Data on crystals of two elements: net spin moments per atom

This table collects calculated net spin moments per atom for 10 crystals of two elements, obtained with LDA as implemented in Quantum ESPRESSO 7.5. All calculations use structures relaxed beforehand with PBE+D3(BJ). No calculation is needed for the mean atomic mass, which is determined by the formula.

| crystal | structure | mean atomic mass (u) | net moment per atom (μB) |
|---|---|---|---|
| VSe2 | CdI2 type | 69.6 | 0.00 |
| VS2 | P6_3/mmc | 38.4 | 0.00 |
| CoS | P4/nmm | 45.5 | 0.15 |
| VCl3 | R-3 | 39.3 | 0.50 |
| FeSe2 | CdI2 type | 71.3 | 0.44 |
| FeTe | P4/nmm | 91.7 | 1.04 |
| CrBr2 | CdI2 type | 70.6 | 1.33 |
| CrBr2 | rutile | 70.6 | 1.33 |
| VTe2 | CdI2 type | 102.0 | 0.00 |
| FeSe2 | P6_3/mmc | 71.3 | 0.58 |

No clear connection between mean atomic mass and net spin moment per atom appears in these data.